Crystals that contain silver: formation energy and mean nearest-neighbour distance

Listed below are 8 crystals that contain silver with their formation energy and mean nearest-neighbour distance, as calculated with SevenNet-l3i5 in SevenNet 0.13.0.

```
crystal        structure  formation energy (eV/atom)  mean nearest-neighbour distance (Å)
Ag2Sb2Te3Se       I4/mmm                      -0.050                               2.9989
CdAg2Pb             Pmm2                       0.037                               2.9955
ZrAg2PbTe4          Cmm2                      -0.407                               2.8590
CuAg2Sn             Pmm2                       0.037                               2.8536
AlAgTeS               C2                      -0.530                               2.4777
Ga2CuAgTe2SeS         P1                      -0.368                               2.4527
Ag2PdGeO4          I-4m2                      -0.440                               2.0580
Nb8Ag2O21           C2/m                      -2.251                               2.0007
```

The table showed a tendency for crystals of higher formation energy to have a larger mean nearest-neighbour distance. Not every crystal followed this tendency. CuAg2Sn, with a formation energy of 0.037 eV/atom, had a higher formation energy than Ag2Sb2Te3Se (-0.050 eV/atom), yet its mean nearest-neighbour distance of 2.8536 Å was smaller than the 2.9989 Å of Ag2Sb2Te3Se.